In the table, 7 point defects in crystals that contain aluminium are given with their distance to the site's neighbours, maximum atomic spin moment and change in volume per atom, which were obtained from PBEsol calculations in VASP 6.6.1.

```
crystal   crystal structure                      defect  mean distance to neighbours (Å)  max. spin moment of an atom (μB)  change in volume (%)
MnAlGe               P4/nmm                      25% Si                           2.5685                             1.668                  -1.4
Mn3AlN                Pm-3m                     12.5% C                           1.8787                             1.025                   0.3
Al3GaO6                  R3   N-doped, cell of 40 atoms                           1.9791                             0.500                   0.6
AlCuO2                 R-3m  Mn-doped, cell of 28 atoms                           1.8895                             3.708                   0.7
Y6ScAlN8               C2/m                     12.5% C                           2.3860                             0.322                   2.2
Al2O3                  C2/m  Ge-doped, cell of 30 atoms                           2.0807                             0.338                   2.8
ScAl5N6                  Cm  Si-doped, cell of 36 atoms                           2.3286                             0.197                   4.6
```

The largest change in volume per atom in the table is found for Si-doped ScAl5N6 (4.6 %), the smallest for MnAlGe with 25% Si (-1.4 %). A tendency can be seen for the change in volume per atom to be smaller in crystals whose maximum atomic spin moment is larger. An exception is found for Mn-doped AlCuO2 and Mn3AlN with 12.5% C: the maximum atomic spin moment of Mn-doped AlCuO2 is larger (3.708 μB against 1.025 μB), yet its change in volume per atom is larger (0.7 % against 0.3 %).